The table below lists shear modulus and Debye temperature for 15 crystals of three elements. All values were calculated with PET-OMAD-S in UPET.

```
crystal                shear modulus (GPa)  elastic Debye temperature (K)
Pb4TeS3 (Pm-3m)                      23.81                          191.2
Zn2CdTe3 (P3m1)                      19.51                          197.0
W2MoSe9 (Cmmm)                       24.60                          230.3
AlIn2As3 (Imm2)                      27.06                          258.4
ScAuSn (half-Heusler)                43.55                          260.0
InPd2P (Pmn2_1)                      39.35                          274.8
AlPt5P (P4/mmm)                      78.05                          295.7
HfWSi (Ima2)                         92.85                          345.6
TiVMo (Imma)                         47.53                          351.6
Ta2Al5Ag (P4/mmm)                    73.04                          401.4
Al5As2P3 (I-4m2)                     39.86                          440.6
GaInN2 (Pmc2_1)                      71.79                          461.7
TiTa2Al9 (C2/m)                      85.89                          506.6
Ta3NbC4 (P4/mmm)                    150.42                          509.3
WMo3Si8 (Immm)                      161.43                          654.0
```

Crystals with a higher Debye temperature mostly have a higher shear modulus as well. It is a tendency, not a strict rule. Against this, Al5As2P3 has a higher Debye temperature than AlPt5P (440.6 K against 295.7 K). Its shear modulus, 39.86 GPa, is lower than that of AlPt5P, 78.05 GPa.